We calculated the minimum direct gap and extinction coefficient at 193 nm of 6 crystals of space group P4_2/mnm with PBEsol, using VASP, and list them in the table. Unlike the other columns, the mean atomic mass is not calculated but taken from the chemical formula.

| crystal | mean atomic mass (u) | minimum direct gap (eV) | extinction coefficient at 193 nm |
|---|---|---|---|
| In3Os | 134 | 0.7 | 2.52 |
| KO | 28 | 1.8 | 0.28 |
| NaO | 19 | 2.3 | 0.50 |
| LiO | 11 | 3.5 | 0.07 |
| BeS | 21 | 3.7 | 1.98 |
| BeO | 13 | 7.1 | 0.00 |

Crystals with a higher mean atomic mass tend to have a higher extinction coefficient at 193 nm as well. Not every pair fits, however. Compared with NaO, KO has the higher mean atomic mass, 28 u against 19 u, and still its extinction coefficient at 193 nm of 0.28 is lower than the 0.50 of NaO. Among these crystals, BeO has the lowest extinction coefficient at 193 nm, 0.00, and In3Os the highest, 2.52.